**Band gap, electron affinity and ionisation energy computed for a set of films with (001) faces**

We calculated band gap, electron affinity and ionisation energy for 11 films with (001) faces. All values come from HSE06@PBE calculations carried out in GPAW. The crystal structures used here had been relaxed beforehand with PBE.

```
crystal       crystal structure              film  band gap (eV)  electron affinity (eV)  ionisation energy (eV)
Ba2SnO4(001)             I4/mmm            20.2 Å          3.785                    1.18                    4.97
MgH2(001)                rutile            12.0 Å          4.472                    1.72                    6.19
BaWO4(001)               I4_1/a             9.7 Å          6.263                    1.90                    8.16
HfO2(001)                rutile             4.8 Å          4.101                    1.94                    6.04
GaBiO3(001)                C2/m            20.7 Å          2.988                    2.96                    5.95
Ge(001)                P4_32_12   5.3 Å, H-capped          2.455                    3.14                    5.60
Si(001)                 diamond  10.9 Å, H-capped          1.837                    3.52                    5.36
CdAs(001)                  Pbca            12.2 Å          0.866                    4.00                    4.86
ZnO(001)              rock salt             8.7 Å          2.345                    4.27                    6.62
SnS2(001)                 Fd-3m             5.3 Å          2.083                    4.57                    6.65
MgTa2O6(001)           P4_2/mnm             4.6 Å          3.647                    5.18                    8.83
```

- Of all the entries, BaWO4(001) reaches the largest band gap and CdAs(001) the smallest, with 6.263 eV and 0.866 eV respectively.
- In most pairs of crystals, the one with the larger band gap has the smaller electron affinity.
- The tendency does not hold for MgTa2O6(001) and Si(001). Although the band gap of MgTa2O6(001) is larger (3.647 eV compared with 1.837 eV), its electron affinity of 5.18 eV is larger than the 3.52 eV of Si(001).